The Debye temperature and minimum optical phonon frequency of crystals of space group Fmmm

We computed the Debye temperature and minimum optical phonon frequency of 18 crystals of space group Fmmm at the PET-OMAD-S level in UPET, and the table gathers the values.

```
crystal  elastic Debye temperature (K)  min. optical phonon at Γ (cm⁻¹)
NbMo2                           367.41                           141.94
W2MoSi6                         602.23                           140.03
VW2Si6                          610.80                           139.44
NbW2Si6                         574.04                           134.88
TaW2Si6                         544.52                           134.39
TaMo2                           326.82                           125.77
Nb2Mo                           286.25                           122.63
ReMo2                           347.27                           108.52
TaW2                            290.21                           107.16
TaNbSi                          351.67                            89.99
Ta2Mo                           226.08                            84.98
Nb2W3                           300.59                            70.24
Nb3W2                           277.58                            65.68
Ta2Ag                           218.32                            62.15
Nb2Ag                           269.27                            59.07
TiW6                            314.36                            44.29
Ti2W5                           297.76                            36.92
Mg3W2                           324.60                            36.43
```

NbMo2 has the highest minimum optical phonon frequency in the table, at 141.94 cm⁻¹, and Mg3W2 has the lowest minimum optical phonon frequency, at 36.43 cm⁻¹. As a rule, though not a strict one, the minimum optical phonon frequency increases along with the Debye temperature.

The trend does not hold for Mg3W2 and Ta2Mo. Although the Debye temperature of Mg3W2 is higher (324.60 K versus 226.08 K), its minimum optical phonon frequency (36.43 cm⁻¹) is lower than that of Ta2Mo (84.98 cm⁻¹). With a nearly equal Debye temperature (326.82 K versus 324.60 K), TaMo2 and Mg3W2 still have a markedly different minimum optical phonon frequency, 125.77 cm⁻¹ versus 36.43 cm⁻¹. Averaged over the 5 crystals that contain silicon, the minimum optical phonon frequency is 127.75 cm⁻¹. For the remaining crystals it is 81.98 cm⁻¹. For VW2Si6 139.44 cm⁻¹, NbW2Si6 134.88 cm⁻¹, TaW2Si6 134.39 cm⁻¹, which differ only in one element taken further down the same group, each step brings a decrease in the minimum optical phonon frequency.